Crystals of two elements: Fermi velocity and maximum atomic spin moment

For 7 crystals of two elements, the Fermi velocity and maximum atomic spin moment were calculated in FLEUR with revPBE. The results are tabulated here. The structures used here were first relaxed with PBEsol. The mean atomic mass requires no calculation beyond the formula.

| crystal | structure | mean Fermi velocity (×10⁵ m/s) | max. spin moment of an atom (μB) | mean atomic mass (u) |
|---|---|---|---|---|
| FePt | R-3m | 4.581 | 2.91 | 125.46 |
| FePd | P4/mmm | 4.808 | 2.97 | 81.13 |
| CoRh | Cmcm | 2.198 | 1.82 | 80.92 |
| GaNi3 | Cu3Au type | 2.328 | 0.23 | 61.45 |
| FeCo | R-3m | 2.919 | 2.49 | 57.39 |
| MnNi | CsCl type | 3.484 | 3.43 | 56.82 |
| AlNi3 | Cu3Au type | 2.315 | 0.21 | 50.77 |

In most cases, the Fermi velocity is higher where the maximum atomic spin moment is larger. Compare CoRh and GaNi3: maximum atomic spin moment 1.82 μB against 0.23 μB, Fermi velocity 2.198 ×10⁵ m/s against 2.328 ×10⁵ m/s. Despite the larger maximum atomic spin moment, CoRh has the lower Fermi velocity.